### Net spin moment per atom, mean nearest-neighbour distance and degree of spin polarisation near the Fermi level across crystals that contain manganese

This table holds calculated values of net spin moment per atom, mean nearest-neighbour distance and degree of spin polarisation near the Fermi level for 10 crystals that contain manganese. The calculations used PBE+D3(BJ) and were run in VASP 6.6.1.

| crystal | structure | net moment per atom (μB) | mean nearest-neighbour distance (Å) | degree of spin polarisation (%) |
|---|---|---|---|---|
| MnGa2S4 | R3m | 0.62 | 2.32 | 0 |
| VMn2SbTe5 | P3m1 | 1.28 | 2.82 | 57 |
| Mn4TeSe3 | Amm2 | 0.70 | 2.38 | 43 |
| NbMnS4 | P-6m2 | 0.18 | 2.37 | 30 |
| MgMnPCl | R3m | 1.08 | 2.49 | 64 |
| Mn4Te3Se | P4mm | 0.76 | 2.49 | 47 |
| MnAlGaSe4 | R3m | 0.64 | 2.44 | 19 |
| TaMnS4 | P-6m2 | 0.19 | 2.37 | 31 |
| MnInBiTe4 | R3m | 0.66 | 2.91 | 11 |
| MnAg2SiO4 | P-3m1 | 0.34 | 2.05 | 61 |

The mean nearest-neighbour distance spans from 2.05 Å for MnAg2SiO4 to 2.91 Å for MnInBiTe4. As the net spin moment per atom grows, the mean nearest-neighbour distance tends to grow with it, though not in every case. Compare MgMnPCl and MnInBiTe4: the net spin moment per atom is 1.08 μB for MgMnPCl and 0.66 μB for MnInBiTe4, while the mean nearest-neighbour distance is 2.49 Å and 2.91 Å. Against the tendency, the mean nearest-neighbour distance of MgMnPCl is smaller.